I computed the minimum direct gaps for 10 crystals of three elements with vdW-DF-cx, using VASP, and collect the results in the following table. All structures were first relaxed with r2SCAN, and I used them as they were. I obtained the mean atomic mass from the formula of each crystal, not from the calculations.

```json
[
  {"crystal": "AlB5N6 (P3m1)", "mean atomic mass (u)": 14, "minimum direct gap (eV)": 4.7},
  {"crystal": "ScAl5N6 (C2/m)", "mean atomic mass (u)": 22, "minimum direct gap (eV)": 3.2},
  {"crystal": "YVO4 (I4_1/amd)", "mean atomic mass (u)": 34, "minimum direct gap (eV)": 2.9},
  {"crystal": "Mg2TeSe (I-42d)", "mean atomic mass (u)": 64, "minimum direct gap (eV)": 2.3},
  {"crystal": "InAlN2 (C2/m)", "mean atomic mass (u)": 42, "minimum direct gap (eV)": 1.7},
  {"crystal": "Cd2SeS (P3m1)", "mean atomic mass (u)": 84, "minimum direct gap (eV)": 0.6},
  {"crystal": "NiPbO2 (Cmcm)", "mean atomic mass (u)": 74, "minimum direct gap (eV)": 0.6},
  {"crystal": "YVSe4 (I4_1/amd)", "mean atomic mass (u)": 76, "minimum direct gap (eV)": 0.4},
  {"crystal": "Cd4TeSe3 (Cm)", "mean atomic mass (u)": 102, "minimum direct gap (eV)": 0.3},
  {"crystal": "TaVO5 (I4mm)", "mean atomic mass (u)": 45, "minimum direct gap (eV)": 0.2}
]
```

The minimum direct gap and the mean atomic mass tend to move in opposite directions: where the minimum direct gap is larger, the mean atomic mass is mostly lower. Not every pair follows this. For Cd2SeS the minimum direct gap is 0.6 eV and for TaVO5 it is 0.2 eV, so Cd2SeS has the larger minimum direct gap, yet the mean atomic mass of Cd2SeS, 84 u, is higher than that of TaVO5, 45 u. Among these crystals, the minimum direct gap of AlB5N6 is largest, at 4.7 eV, while that of TaVO5 is smallest, at 0.2 eV. Averaged over the 3 crystals that contain aluminium, the minimum direct gap is 3.2 eV. The remaining crystals average 1.0 eV.